Calculated effective electron mass, band gap and formation energy of crystals that contain carbon

The table below gives the effective electron mass, band gap and formation energy of 6 crystals that contain carbon, which I calculated with PBE+D3(BJ) in the unnamed code.

```
crystal   structure  electron mass (mₑ)  band gap (eV)  formation energy (eV/atom)
NbSbC2          R3m               0.402           0.33                        0.67
TaSbC2          R3m               0.497           0.74                        0.60
LiH3CO3      Pna2_1               3.178           5.25                       -1.28
TaBiC2       P6_3mc               0.553           0.74                        0.70
LiH3Se3C     Pna2_1               4.293           1.88                       -0.02
NbBiC2       P6_3mc               0.461           0.33                        0.77
```

Crystals with a larger effective electron mass mostly have a larger band gap as well. LiH3Se3C goes against this. Its effective electron mass is larger than that of LiH3CO3 (4.293 mₑ against 3.178 mₑ), yet its band gap is smaller (1.88 eV against 5.25 eV).